Electron affinity and ionisation energy for a set of films that contain antimony

Below are 7 films that contain antimony with their electron affinity and ionisation energy, as calculated using PySCF 2.15.1 with LDA. Before these calculations, all structures were relaxed using PBEsol.

| crystal | crystal structure | film | electron affinity (eV) | ionisation energy (eV) |
|---|---|---|---|---|
| LaSbTe(101) | P4/nmm | 7.9 Å | 4.9 | 5.21 |
| In4SbPN2(100) | – | 8 Å, Sb at the surface | 4.3 | 5.26 |
| Ge2Sb2Te5(010) | Cm | 6.0 Å | 4.1 | 4.60 |
| AlBSbAs(11-20) | P3m1 | 5.6 Å | 4.1 | 4.29 |
| AlSb(11-20) | wurtzite | 10.9 Å | 4.1 | 5.17 |
| AlIn2SbAs2(010) | Imm2 | 4.3 Å | 4.0 | 4.97 |
| Ba2AgSb(110) | Heusler | 11.6 Å | 3.0 | 3.05 |

Of all entries, LaSbTe(101) has the largest electron affinity at 4.9 eV, while Ba2AgSb(110) has the smallest at 3.0 eV. Electron affinity and ionisation energy tend to rise together here, with some exceptions. Against the tendency, AlBSbAs(11-20) shows a larger electron affinity than AlIn2SbAs2(010) (4.1 eV vs. 4.0 eV), while its ionisation energy is lower (4.29 eV vs. 4.97 eV).